# Crystals of space group R3: mean nearest-neighbour distance and minimum optical phonon frequency

Below are mean nearest-neighbour distance and minimum optical phonon frequency of 18 crystals of space group R3, calculated with PBE using VASP 6.6.1.

| crystal | mean nearest-neighbour distance (Å) | min. optical phonon at Γ (cm⁻¹) |
|---|---|---|
| TaNbH2O6 | 1.56 | -1472.1 |
| LiNb2HO6 | 1.75 | -1460.9 |
| Mg2HfSiO6 | 1.90 | 176.5 |
| Ag6MoSiO8 | 1.90 | 41.6 |
| TiZn2GeO6 | 1.92 | 120.4 |
| Al5InN6 | 1.92 | 154.5 |
| LiNbTeO6 | 1.93 | 159.4 |
| Li2HfMoO6 | 1.95 | 142.2 |
| AlGaIn2O6 | 1.98 | 134.7 |
| Mg2TiSnO6 | 1.99 | 170.4 |
| Sc2AlN3 | 2.00 | 163.2 |
| AlIn3O6 | 2.02 | 127.6 |
| ScGa2BiO6 | 2.02 | 120.5 |
| GaIn3O6 | 2.08 | 120.6 |
| Co3RhSi4 | 2.34 | 151.0 |
| Li2TaNbS6 | 2.37 | 63.8 |
| NaLiTa2S6 | 2.40 | 62.6 |
| NaLiNb2Se6 | 2.51 | 39.2 |

In this set, the mean nearest-neighbour distance shows no clear trend with the minimum optical phonon frequency. The minimum optical phonon frequency ranges from -1472.1 cm⁻¹ for TaNbH2O6 to 176.5 cm⁻¹ for Mg2HfSiO6. A negative frequency in this table stands for an imaginary one, so the structure is not stable in this form. Calculations like these don't show whether all of these crystals can be made, and some exist only on paper.